## Calculated maximum atomic spin moment and volume per atom of crystals of space group Fm-3m

The 14 crystals of space group Fm-3m in the table are listed with their maximum atomic spin moment and volume per atom. These were obtained from calculations with PBEsol in Quantum ESPRESSO.

| crystal | max. spin moment of an atom (μB) | volume per atom (Å³) |
|---|---|---|
| Ba2FeWO6 | 3.5 | 13.09 |
| Sr2FeMoSe6 | 2.9 | 23.66 |
| BaLaFe2O6 | 2.7 | 11.49 |
| Sr2FeNiO6 | 2.5 | 10.76 |
| Li6CoCl8 | 2.5 | 17.19 |
| Cs2MnHgF6 | 2.5 | 20.26 |
| Ba2TiMnO6 | 2.4 | 12.10 |
| Sr2NiMoO6 | 1.6 | 11.88 |
| Ca2NiMoO6 | 1.6 | 11.39 |
| Ba2NiMoO6 | 1.6 | 12.73 |
| Ti3Mo | 0.7 | 15.95 |
| Ba2CuWO6 | 0.6 | 13.14 |
| Cs2CuF6 | 0.5 | 19.21 |
| Ni20Sn3B6 | 0.0 | 10.13 |

The volume per atom does not follow the maximum atomic spin moment in any evident way in this table.